The maximum gap near the Fermi level and maximum shift of a host atom of point defects in crystals that contain iodine as calculated

For 14 point defects in crystals that contain iodine, the following table gives the maximum gap near the Fermi level and maximum shift of a host atom. These values come from calculations with PBE, carried out in the unnamed plane-wave code.

| crystal | crystal structure | defect | max. gap near the Fermi level (eV) | max. shift of a host atom (Å) |
|---|---|---|---|---|
| Cs2SnI6 | Fm-3m | Cs interstitial, cell of 37 atoms | 2.34 | 1.92 |
| TlI | I4/mmm | Tl vacancy, +1% biaxial strain in the (001) plane, cell of 31 atoms | 2.23 | 0.10 |
| CsCu2I3 | Cmcm | I vacancy (4-fold site), cell of 23 atoms | 1.65 | 0.50 |
| BiSI | Pnma | S vacancy, cell of 23 atoms | 1.56 | 0.49 |
| CaZnPI | R3m | Ca-on-Zn antisite, cell of 28 atoms | 1.50 | 0.14 |
| AgI | I-4m2 | I vacancy, +3% biaxial strain in the (001) plane, cell of 31 atoms | 1.20 | 1.00 |
| NaLiI6O16 | P-4 | O vacancy (site 4 of 4), cell of 23 atoms | 1.20 | 0.79 |
| Hg3AsSe3SI | P6_3mc | Se-on-Hg antisite, cell of 36 atoms | 1.08 | 1.02 |
| CuAg3I4 | P-43m | O interstitial, cell of 33 atoms | 0.91 | 0.74 |
| TlGeI3 | Cmcm | Ge-on-I antisite (site 2 of 2), cell of 30 atoms | 0.79 | 0.82 |
| Ag3IBr2 | P-3m1 | Ag interstitial, cell of 25 atoms | 0.47 | 0.30 |
| K2MnPI | Ima2 | P-on-Mn antisite, cell of 30 atoms | 0.44 | 0.62 |
| Cs2HgPdI6 | I4/mmm | Hg-on-Pd antisite, cell of 40 atoms | 0.41 | 0.24 |
| AgBiAsI | R3m | Bi-on-I antisite, cell of 28 atoms | 0.24 | 0.25 |

Comparing the maximum shift of a host atom with the maximum gap near the Fermi level across the table, we find no consistent pattern connecting them. The Cs interstitial in Cs2SnI6 stands out with a maximum shift of a host atom of 1.92 Å, the largest in the table, while the maximum shift of a host atom of the Tl vacancy in TlI, at 0.10 Å, is the smallest.